## Crystals of space group Imm2: volume per atom and density

We calculate the volume per atom and density of 12 crystals of space group Imm2 with PBE, running VASP 6.6.1, and collect the results in this table. The calculations do not produce the mean atomic mass. We compute it from the formula.

| crystal | volume per atom (Å³) | density (g/cm³) | mean atomic mass (u) |
|---|---|---|---|
| In3SbAs2 | 31.81 | 5.36 | 102.7 |
| SiGe2Sn3 | 29.42 | 4.98 | 88.2 |
| Sn3TeSeS | 28.89 | 5.70 | 99.1 |
| In7AsP6 | 26.88 | 4.70 | 76.0 |
| NaS2N | 25.17 | 1.67 | 25.3 |
| Zn3Ge3As4F4 | 21.17 | 4.42 | 56.4 |
| TaWMo2Si4Ge4 | 14.78 | 8.98 | 80.0 |
| Sn2Pb4Sb2O13 | 14.65 | 8.19 | 72.3 |
| CoNi2Si4Ge2 | 13.94 | 5.74 | 48.2 |
| ZnCdNiO3 | 13.46 | 5.85 | 47.4 |
| YScAlN3 | 11.76 | 4.77 | 33.8 |
| Fe3CoB4 | 7.98 | 7.01 | 33.7 |

Crystals with a larger volume per atom mostly have a higher mean atomic mass as well. NaS2N breaks the pattern relative to CoNi2Si4Ge2. Its volume per atom is larger (25.17 Å³ against 13.94 Å³), while its mean atomic mass is lower (25.3 u against 48.2 u). At 31.81 Å³, the volume per atom of In3SbAs2 is the largest in the table. Fe3CoB4 sits at the other end with 7.98 Å³.